# Values of minimum optical phonon frequency, formation energy and volume per atom in crystals that contain yttrium

The minimum optical phonon frequency, formation energy and volume per atom of 6 crystals that contain yttrium are given in the table. All of them were obtained from calculations with SevenNet-l3i5 in SevenNet 0.13.0.

| crystal | min. optical phonon at Γ (cm⁻¹) | formation energy (eV/atom) | volume per atom (Å³) |
|---|---|---|---|
| YC6 (Pm-3m) | -541 | 1.5493 | 9.175 |
| Y2AlFe2Sb (Amm2) | 102 | -0.3844 | 20.452 |
| YGaInN3 (I4mm) | -241 | -0.4070 | 12.928 |
| CsYSn2O6 (I-42m) | -181 | -1.8832 | 14.055 |
| YAlO3 (I4/mcm) | -171 | -3.2652 | 10.347 |
| La5YO9 (P3m1) | 45 | -3.4331 | 16.166 |

There is a tendency for a higher minimum optical phonon frequency to go with a larger volume per atom. It is a tendency, not a strict rule. Compare YAlO3 with YGaInN3: the minimum optical phonon frequency is -171 cm⁻¹ for YAlO3 and -241 cm⁻¹ for YGaInN3, so YAlO3 has the higher minimum optical phonon frequency. Even so, its volume per atom of 10.347 Å³ is smaller than the 12.928 Å³ of YGaInN3. Of the crystals in the table, Y2AlFe2Sb has the highest minimum optical phonon frequency (102 cm⁻¹) and YC6 the lowest minimum optical phonon frequency (-541 cm⁻¹). One point about the table: the negative entries are imaginary frequencies, written with a minus sign. If any are present, the structure is not stable in its current form.